The table lists the volume per atom, Fermi velocity and density of states near the Fermi level of 15 crystals that contain lithium, calculated with WC in SIESTA 5.4.2.

| crystal | volume per atom (Å³) | mean Fermi velocity (×10⁵ m/s) | DOS within 0.2 eV of the Fermi level (states/eV per atom) |
|---|---|---|---|
| LiTa2Au (Pmmm) | 16.3 | 4.2 | 0.87 |
| LiPd2Sb (Heusler) | 15.8 | 8.0 | 0.40 |
| LiMg2Pd (Heusler) | 16.7 | 8.4 | 0.40 |
| Li3Ag (Fm-3m) | 16.2 | 7.3 | 0.38 |
| Li2Zn (P6/mmm) | 14.5 | 8.5 | 0.37 |
| Li2InPd (F-43m) | 16.1 | 8.9 | 0.37 |
| Li2Ag (P6/mmm) | 15.7 | 8.1 | 0.36 |
| Li3Au (Fm-3m) | 15.0 | 7.2 | 0.33 |
| LiCd (Fd-3m) | 17.8 | 10.5 | 0.32 |
| Li2AlAg (F-43m) | 15.3 | 10.1 | 0.32 |
| LiPd (WC type) | 13.5 | 7.6 | 0.31 |
| LiPt (WC type) | 13.6 | 8.7 | 0.30 |
| Li2AgPb (F-43m) | 18.5 | 10.2 | 0.27 |
| LiIn (Fd-3m) | 19.9 | 6.5 | 0.20 |
| LiAl (Fd-3m) | 16.0 | 5.6 | 0.18 |

Across the table, the Fermi velocity gave no clear indication of the density of states near the Fermi level. At the top of the range in density of states near the Fermi level stood LiTa2Au with 0.87 states/eV per atom, and at the bottom LiAl with 0.18 states/eV per atom.